The table below lists the density of states near the Fermi level, mean nearest-neighbour distance and work function of 8 films with (001) faces, all calculated with PBE in GPAW 26.7.0.

| crystal | crystal structure | film | DOS within 0.2 eV of the Fermi level (states/eV per atom) | mean nearest-neighbour distance (Å) | work function (eV) |
|---|---|---|---|---|---|
| ScP(001) | rock salt | 13.3 Å | 0.1 | 2.62 | 4.40 |
| WSi2(001) | I4/mmm | 15.7 Å | 0.4 | 2.59 | 4.49 |
| NbWMoSi6(001) | – | 10 Å, Nb at the surface | 0.5 | 2.59 | 4.71 |
| WGe2(001) | I4/mmm | 16.6 Å | 0.7 | 2.70 | 4.50 |
| Ta(001) | bcc | 5.0 Å | 0.8 | 2.76 | 3.71 |
| BaSi(001) | Cmcm | 6.2 Å | 1.1 | 2.88 | 2.65 |
| Rh(001) | – | 12 Å, Rh at the surface | 1.5 | 2.67 | 5.05 |
| Ti3Sn(001) | Cmcm | 4.7 Å | 2.0 | 2.75 | 4.22 |

As a general tendency, where the mean nearest-neighbour distance is larger, the density of states near the Fermi level is higher too. Compare Ta(001) with Rh(001). The mean nearest-neighbour distance of Ta(001) is larger (2.76 Å against 2.67 Å), while its density of states near the Fermi level is lower (0.8 states/eV per atom against 1.5 states/eV per atom). A further case runs against the trend. For BaSi(001) the mean nearest-neighbour distance is 2.88 Å and for Ti3Sn(001) it is 2.75 Å, so BaSi(001) has the larger mean nearest-neighbour distance. Even so, the density of states near the Fermi level of BaSi(001), 1.1 states/eV per atom, is lower than the 2.0 states/eV per atom of Ti3Sn(001). Looking down the density of states near the Fermi level column, the values run from 0.1 states/eV per atom for ScP(001) up to 2.0 states/eV per atom for Ti3Sn(001). Taking the 3 crystals that contain tungsten on their own, we find a mean density of states near the Fermi level of 0.5 states/eV per atom. For the remainder the mean is 1.1 states/eV per atom.